### Calculated values of Fermi velocity and entropy at 298 K across crystals that contain silicon

The table below lists the Fermi velocity and entropy at 298 K of 9 crystals that contain silicon, calculated with r2SCAN in VASP.

\begin{tabular}{lrrr}
\hline
crystal & structure & mean Fermi velocity (×10⁵ m/s) & entropy at 298 K (J/(K·mol of atoms)) \\
\hline
TiSi & Cmcm & 3.421 & 20.2 \\
CoSi & C2/m & 2.327 & 20.7 \\
MnSi & CsCl type & 4.192 & 22.5 \\
NbSi & Cmcm & 5.495 & 24.1 \\
PtSi2 & fluorite & 7.134 & 26.6 \\
CoPtSi & half-Heusler & 6.623 & 26.8 \\
HfSi & Cmcm & 5.536 & 27.0 \\
PtRhSi & half-Heusler & 9.284 & 28.3 \\
PdPtSi & half-Heusler & 6.731 & 31.5 \\
\hline
\end{tabular}

Crystals with a higher Fermi velocity generally have a higher entropy at 298 K as well, although the trend is not without exceptions. The tendency does not hold for PtSi2 and HfSi. The Fermi velocity is 7.134 ×10⁵ m/s for PtSi2 and 5.536 ×10⁵ m/s for HfSi, while the entropy at 298 K is 26.6 J/(K·mol of atoms) and 27.0 J/(K·mol of atoms) respectively, so the entropy at 298 K of PtSi2 is lower.